**Point defects in crystals that contain scandium: defect formation energy and maximum gap near the Fermi level from calculation**

The defect formation energy and maximum gap near the Fermi level shown for these 7 point defects in crystals that contain scandium are calculated values, obtained with PBEsol in Quantum ESPRESSO 7.5.

| crystal | crystal structure | defect | defect formation energy (eV) | max. gap near the Fermi level (eV) |
|---|---|---|---|---|
| Sc6InN7 | R-3m | N vacancy (site 3 of 4), cell of 41 atoms | 3.494 | 0.467 |
| YScInN3 | I4mm | Sc-on-Y antisite, cell of 30 atoms | -0.396 | 0.585 |
| Sc3In2N5 | C2/m | Li interstitial, cell of 31 atoms | 2.280 | 1.176 |
| ScTaPb2O6 | Amm2 | O vacancy (next to 1 Ta), cell of 29 atoms | 5.447 | 1.460 |
| ScInN2 | R-3m | N vacancy, cell of 27 atoms | 2.933 | 1.470 |
| ScInO3 | R32 | In interstitial, cell of 41 atoms | 6.069 | 1.869 |
| YSc2AlO6 | Cm | Al-on-Sc antisite (site 2 of 2), cell of 30 atoms | 1.733 | 3.868 |

The largest maximum gap near the Fermi level in the table belongs to the Al-on-Sc antisite in YSc2AlO6, at 3.868 eV, and the smallest maximum gap near the Fermi level to the N vacancy in Sc6InN7, at 0.467 eV. In this table, defect formation energy and maximum gap near the Fermi level show no clear relation. The 3 crystals that contain oxygen have a mean maximum gap near the Fermi level of 2.399 eV, against 0.924 eV for the rest.

Each defect is neutral, and any atom added or removed is taken from or given to the pure element.